We calculate work function and density of states near the Fermi level for 9 films that contain zirconium with r2SCAN, running the unnamed code, and list the results below. The structures come from an earlier relaxation with PBEsol, a different method from the one used here.

```
crystal	crystal structure	film	work function (eV)	DOS within 0.2 eV of the Fermi level (states/eV per atom)
Zr2HfN3(010)	Immm	6.8 Å	2.00	0.3
Zr2CN(110)	P4/mmm	4.6 Å	2.33	0.3
ZrTi3CrN5(110)	I4mm	6.4 Å	2.73	0.3
ZrTiNbN3(11-20)	P3m1	7.7 Å	3.04	0.5
ZrHfCO(11-20)	R3m	8.1 Å	3.21	0.5
ZrWC2(11-20)	P-6m2	7.6 Å	3.45	0.5
ZrN(10-10)	NiAs type	11.0 Å	3.61	0.4
ZrVP(001)	Pnma	3.9 Å	3.86	0.9
ZrAl3(100)	I4/mmm	4.0 Å	3.96	0.6
```

For the work function, ZrAl3(100) leads the table with 3.96 eV, and Zr2HfN3(010) comes last with 2.00 eV. The table shows the work function mostly following the density of states near the Fermi level: higher density of states near the Fermi level, larger work function. ZrTiNbN3(11-20) and ZrN(10-10) do not fit the tendency. With the higher density of states near the Fermi level (0.5 states/eV per atom against 0.4 states/eV per atom), ZrTiNbN3(11-20) still has the smaller work function (3.04 eV against 3.61 eV). For the 5 entries that contain nitrogen, the mean work function comes to 2.74 eV. The other entries give 3.62 eV.